The table below lists the density and mean nearest-neighbour distance of 13 crystals of two elements, as calculated with PBEsol in Quantum ESPRESSO. Mean atomic masses are fixed by the chemical formula and therefore require no calculation.

| crystal | structure | mean atomic mass (u) | density (g/cm³) | mean nearest-neighbour distance (Å) |
|---|---|---|---|---|
| TaMo | I4_1/amd | 138.4 | 14.1 | 2.766 |
| RhRu | C2 | 102.0 | 12.6 | 2.634 |
| RhRu | WC type | 102.0 | 12.6 | 2.646 |
| GaBi | P4/nmm | 139.4 | 9.0 | 2.955 |
| GaFe3 | Cu3Au type | 59.3 | 8.4 | 2.548 |
| InSn | P3m1 | 116.8 | 7.5 | 3.261 |
| RuGe | zinc blende | 86.8 | 7.2 | 2.347 |
| CdO | R3m | 64.2 | 6.6 | 2.190 |
| ZrTi | P4/mmm | 69.5 | 5.9 | 3.005 |
| Al3Co | P-6m2 | 35.0 | 4.1 | 2.507 |
| TiAl | P4/mmm | 37.4 | 3.9 | 2.796 |
| Si4Sn | I-4m2 | 46.2 | 3.4 | 2.414 |
| LiTi | P4/nmm | 27.4 | 2.5 | 2.757 |

The density is highest for TaMo, with 14.1 g/cm³, and lowest for LiTi, with 2.5 g/cm³. As a rule, those crystals whose density is higher also have a mean atomic mass that is higher.

Not every pair follows the trend. GaFe3, whose density is higher than that of RuGe (8.4 g/cm³ versus 7.2 g/cm³), has a mean atomic mass of 59.3 u, which is lower than the 86.8 u found for RuGe. Although its atoms are heavier, RuGe is the less dense of the two because they take up more room, with a volume per atom of 19.903 Å³ against 11.694 Å³ for GaFe3. Splitting the table into the 3 crystals that contain titanium and the remainder gives mean densities of 4.1 g/cm³ and 8.6 g/cm³, respectively.